## A look at density of states near the Fermi level, mean nearest-neighbour distance and density in crystals that contain germanium

For 7 crystals that contain germanium, we calculated the density of states near the Fermi level, mean nearest-neighbour distance and density. The calculations used rev-vdW-DF2 and were carried out in VASP 6.6.1. No calculation was needed for the mean atomic mass. The chemical formula fixes it.

```
crystal            DOS within 0.2 eV of the Fermi level (states/eV per atom)  mean nearest-neighbour distance (Å)  mean atomic mass (u)  density (g/cm³)
WGeO4 (P4/mmm)                                                           0.5                                 2.11                    53              9.0
GePb2C (P3m1)                                                            0.5                                 2.43                   125              9.1
MnGe2Te4 (R3m)                                                           0.4                                 2.76                   102              6.3
ScGe2BiO5 (P3m1)                                                         0.2                                 2.08                    53              6.1
GeSn4C3 (Pmm2)                                                           0.2                                 2.25                    73              6.4
Si4Ge2PbC3 (P3m1)                                                        0.2                                 2.11                    50              5.4
Si2GeC (Pmm2)                                                            0.1                                 2.09                    35              3.7
```

The density spans a range from 3.7 g/cm³ for Si2GeC to 9.1 g/cm³ for GePb2C. As a rule, the density is higher where the density of states near the Fermi level is higher. The tendency does not hold for MnGe2Te4 and GeSn4C3. Of the two, MnGe2Te4 has the higher density of states near the Fermi level, at 0.4 states/eV per atom compared with 0.2 states/eV per atom. But its density of 6.3 g/cm³ is lower than the 6.4 g/cm³ of GeSn4C3.